Each row of the table is one of 11 films that contain titanium. The columns give the work function and density of states near the Fermi level from RPBE calculations. VASP was used for all of them. These calculations use structures that were relaxed with PBE.

| crystal | crystal structure | film | work function (eV) | DOS within 0.2 eV of the Fermi level (states/eV per atom) |
|---|---|---|---|---|
| Ti2AlAs(100) | Imm2 | 6.9 Å | 3.2 | 1.0 |
| TiAl2(100) | Cmmm | 9.8 Å | 4.1 | 0.7 |
| TiSi2(100) | Cmcm | 5.3 Å | 4.4 | 0.9 |
| Ti2NbN3(010) | Immm | 8.6 Å | 2.7 | 0.5 |
| Ti2N(100) | rutile | 12.4 Å | 3.2 | 0.9 |
| Ti2AlGa(110) | Pmmm | 4.6 Å | 4.2 | 1.6 |
| TiMoSi4(110) | F222 | 8.2 Å | 4.1 | 0.5 |
| TiSiGe(001) | C2/c | 4.4 Å | 3.7 | 0.7 |
| ZrTiCS(11-20) | R3m | 8.4 Å | 3.3 | 0.5 |
| TiWN2(10-10) | P-3m1 | 9.9 Å | 3.7 | 0.4 |
| Ti2BrN(11-20) | P-6m2 | 9.3 Å | 3.6 | 0.8 |

The work function and the density of states near the Fermi level show no clear relation in this table. The 3 crystals that contain aluminium have a mean density of states near the Fermi level of 1.1 states/eV per atom. The others have a mean of 0.7 states/eV per atom.